## Results for crystals that contain lithium: density of states near the Fermi level, density, mean nearest-neighbour distance and minimum optical phonon frequency

This table gives computed density of states near the Fermi level, density, mean nearest-neighbour distance and minimum optical phonon frequency for 10 crystals that contain lithium. The calculations used r2SCAN as implemented in GPAW.

```
crystal,structure,DOS within 0.2 eV of the Fermi level (states/eV per atom),density (g/cm³),mean nearest-neighbour distance (Å),min. optical phonon at Γ (cm⁻¹)
LiAl2Cu,Heusler,0.202,3.8,2.5962,192
LiGa,Fd-3m,0.132,4.3,2.6878,179
LiPb,Fd-3m,0.393,7.0,3.2028,76
LiAg2Ge,Heusler,0.236,7.6,2.7592,91
Li2CuPb,F-43m,0.256,7.2,2.7719,121
LiRh2As,Heusler,0.528,9.3,2.5593,163
Li2MgCd,F-43m,0.352,3.2,2.9249,158
Li2CuSn,F-43m,0.252,5.3,2.7168,137
Li2InPb,Heusler,0.295,6.7,2.9970,65
LiMgCd,half-Heusler,0.483,3.5,2.7954,133
```

LiAl2Cu has the highest minimum optical phonon frequency in the table, at 192 cm⁻¹. Li2InPb has the lowest, at 65 cm⁻¹. In most cases, the crystals with a larger mean nearest-neighbour distance have a lower minimum optical phonon frequency. The trend does not hold for Li2MgCd and LiAg2Ge. Li2MgCd has a mean nearest-neighbour distance of 2.9249 Å, which is larger than the 2.7592 Å of LiAg2Ge. Its minimum optical phonon frequency of 158 cm⁻¹ is still higher than the 91 cm⁻¹ of LiAg2Ge. The 3 crystals that contain lead have a mean minimum optical phonon frequency of 87 cm⁻¹. The remaining crystals average 150 cm⁻¹.